The table below lists the lattice parameter a, maximum zone-centre phonon frequency without LO shift and transverse speed of sound of 8 crystals with the zinc-blende structure, as calculated with MACE-MPA-0+D3(BJ) in MACE.

| crystal | a (Å) | max. phonon at Γ, no LO shift (cm⁻¹) | transverse speed of sound (km/s) |
|---|---|---|---|
| InSb | 6.527 | 180 | 1.73 |
| GaAs | 5.675 | 259 | 2.64 |
| AlSb | 6.140 | 291 | 2.44 |
| ZnSe | 5.674 | 205 | 2.25 |
| InP | 5.922 | 294 | 2.46 |
| AlN | 4.380 | 636 | 6.04 |
| GaSb | 6.125 | 210 | 2.15 |
| GaP | 5.448 | 342 | 3.09 |

When the crystals are compared in pairs, the one with the higher transverse speed of sound usually also has the higher maximum zone-centre phonon frequency without LO shift. Compare GaAs and AlSb: the transverse speed of sound is higher for GaAs (2.64 km/s against 2.44 km/s), whereas the maximum zone-centre phonon frequency without LO shift of GaAs is lower (259 cm⁻¹ against 291 cm⁻¹). This does not follow the tendency. Of the crystals listed, AlN has the highest maximum zone-centre phonon frequency without LO shift, 636 cm⁻¹, and InSb has the lowest maximum zone-centre phonon frequency without LO shift, 180 cm⁻¹.